Density, effective hole mass and effective electron mass of crystals of three elements

Below you'll find the density, effective hole mass and effective electron mass of 12 crystals of three elements. Everything was calculated in VASP at the TPSS level.

```
crystal           density (g/cm³)  hole mass (mₑ)  electron mass (mₑ)
AlBN2 (Pca2_1)              3.442            0.64               0.678
HfZnO3 (R3c)                8.325            2.67               0.381
ScInO3 (R32)                5.518            1.42               0.336
Na4IBr3 (Pm-3m)             3.244            0.99               0.319
Ga3B2N5 (I-4m2)             5.479            0.50               0.311
Pb2SeS (P3m1)               6.291            0.29               0.303
GaAlN2 (P-4m2)              4.678            0.49               0.236
ZnGeO3 (R3c)                6.283            2.59               0.206
YGaN2 (P-4m2)               5.223            1.47               0.202
InBN2 (R3m)                 5.973            0.27               0.136
BaMg2Bi2 (P-3m1)            5.828            0.13               0.054
Ga5As4P (Cm)                4.964            0.12               0.042
```

Of all the crystals listed, HfZnO3 comes out with the highest density, 8.325 g/cm³, while Na4IBr3 has the lowest, 3.244 g/cm³. There's no obvious trend connecting effective hole mass with density in these data.